## Table of shear modulus and elastic constant C11 across crystals of space group I4/mmm

For 10 crystals of space group I4/mmm we calculated the shear modulus and elastic constant C11 with PET-OMAD-S, using UPET 0.3.1. The results are collected in the table below.

| crystal | shear modulus (GPa) | C11 (GPa) |
|---|---|---|
| Na2Mg5Sn3 | 11 | 46.3 |
| Bi4Sb | 11 | 65.1 |
| Pb5Te4S | 20 | 68.1 |
| Pb5SeS4 | 24 | 85.2 |
| Ge | 28 | 87.2 |
| Ba2HfSe4 | 24 | 108.9 |
| CuAgSn | 10 | 116.0 |
| Ca4As2O | 43 | 127.7 |
| HfCo2Si2 | 104 | 291.5 |
| ZrTi2C3 | 157 | 439.1 |

The highest shear modulus in the table belongs to ZrTi2C3, and the lowest shear modulus belongs to CuAgSn. In most rows, a higher elastic constant C11 is paired with a higher shear modulus. Treat this as a tendency, not a rule. A counterexample: CuAgSn (elastic constant C11 116.0 GPa, shear modulus 10 GPa) and Pb5Te4S (elastic constant C11 68.1 GPa, shear modulus 20 GPa). The elastic constant C11 of CuAgSn is higher, yet its shear modulus is lower.